Below are 15 films with (001) faces that contain indium with their surface energy and mean nearest-neighbour distance. All values come from PBEsol calculations run in VASP.

| crystal | crystal structure | film | surface energy (J/m²) | mean nearest-neighbour distance (Å) |
|---|---|---|---|---|
| MgInBr3(001) | Pnma | 15.1 Å | 0.1 | 2.73 |
| GaIn3Bi4(001) | I-42m | 9.8 Å | 0.3 | 2.96 |
| GaInBi2(001) | P-4m2 | 4.8 Å | 0.3 | 3.00 |
| InS(001) | Pnnm | 7.9 Å | 0.4 | 2.53 |
| GaIn2(001) | I4/mmm | 18.9 Å | 0.5 | 3.06 |
| In(001) | I4/mmm | 6.5 Å | 0.5 | 3.30 |
| ScInO3(001) | C2/m | 19.7 Å | 0.8 | 2.07 |
| LiInO2(001) | I4_1/amd | 7.0 Å | 0.9 | 2.17 |
| InN(001) | rock salt | 16.3 Å | 0.9 | 2.31 |
| SrIn2Pt(001) | Cmcm | 7.9 Å | 1.0 | 2.81 |
| ScInN2(001) | I4_1/amd | 6.8 Å | 1.1 | 2.20 |
| YInN2(001) | I4_1/amd | 9.3 Å | 1.1 | 2.29 |
| NbInO4(001) | P2/c | 7.7 Å | 1.3 | 1.93 |
| TaInO4(001) | P2/c | 7.8 Å | 1.5 | 1.94 |
| AlGaInN3(001) | P2_1 | 4.9 Å | 2.1 | 1.87 |

Across the table the mean nearest-neighbour distance ranges from 1.87 Å for AlGaInN3(001) to 3.30 Å for In(001). The surface energy and the mean nearest-neighbour distance tend to move in opposite directions: where the surface energy is higher, the mean nearest-neighbour distance is usually smaller. An exception appears with In(001), whose surface energy of 0.5 J/m² exceeds that of MgInBr3(001) (0.1 J/m²). Its mean nearest-neighbour distance, 3.30 Å, is nevertheless larger than that of MgInBr3(001), 2.73 Å.